**Calculated values of Young's modulus, elastic constant C11, mean nearest-neighbour distance and elastic constant C12 across crystals that contain selenium**

For 11 crystals that contain selenium, we calculated the Young's modulus, elastic constant C11, mean nearest-neighbour distance and elastic constant C12 with PET-MAD-S 1.6+D3(BJ), using UPET 0.3.1, and the results are collected in the table below.

\begin{tabular}{lrrrrr}
\hline
crystal & structure & Young's modulus (GPa) & C11 (GPa) & mean nearest-neighbour distance (Å) & C12 (GPa) \\
\hline
SiSe2 & I-42d & 47 & 52.38 & 2.29 & 2.8 \\
Ge2SeS3 & P3m1 & 55 & 137.00 & 2.43 & 55.6 \\
ZnSe & zinc blende & 79 & 89.06 & 2.44 & 50.5 \\
ZnInAsSe & R3m & 66 & 95.70 & 2.48 & 40.5 \\
Ga7InTe3Se5 & P3m1 & 45 & 82.87 & 2.51 & 21.8 \\
GeSnSe2S2 & P3m1 & 50 & 116.40 & 2.55 & 50.0 \\
In2SeS & P-3m1 & 42 & 73.82 & 2.58 & 26.9 \\
ZnHgTeSe & R3m & 46 & 69.19 & 2.59 & 31.7 \\
La2SeCl2F2 & R-3m & 65 & 127.29 & 2.69 & 61.9 \\
NaAgSe & P4/nmm & 35 & 62.58 & 2.80 & 24.1 \\
SrSe & rock salt & 77 & 109.36 & 3.12 & 14.3 \\
\hline
\end{tabular}

The values of the elastic constant C11 span from 52.38 GPa, found for SiSe2, to 137.00 GPa, found for Ge2SeS3. In general, the elastic constant C12 is higher where the elastic constant C11 is higher, although the trend is not strict. Compare SrSe with ZnHgTeSe. The elastic constant C11 is higher for SrSe (109.36 GPa against 69.19 GPa), but the elastic constant C12 of SrSe is lower (14.3 GPa against 31.7 GPa).